# Single layers, ionisation energy, minimum direct gap and electron affinity

I ran vdW-DF-C09 calculations in SIESTA 5.4.2 on 8 single layers to get their ionisation energy, minimum direct gap and electron affinity. The table gives the results. The geometries come from an earlier relaxation with PBE+D3(BJ).

\begin{tabular}{lrrr}
\hline
crystal & ionisation energy (eV) & minimum direct gap (eV) & electron affinity (eV) \\
\hline
NiPtO4 & 7.494 & 0.6 & 6.90 \\
HfNCl & 6.763 & 2.5 & 4.52 \\
MgZnI4 & 6.245 & 2.5 & 4.07 \\
MnReS4 & 5.939 & 1.0 & 4.94 \\
CdGeI4 & 5.923 & 2.4 & 3.95 \\
HfSnSe4 & 5.910 & 1.1 & 5.29 \\
WMoS4 & 5.908 & 1.8 & 4.08 \\
Bi2Te3 & 5.429 & 1.3 & 4.30 \\
\hline
\end{tabular}

As a rule, a larger minimum direct gap goes with a smaller electron affinity in this table. Compare HfNCl with WMoS4: the first has the larger minimum direct gap (2.5 eV against 1.8 eV) and still the larger electron affinity (4.52 eV against 4.08 eV).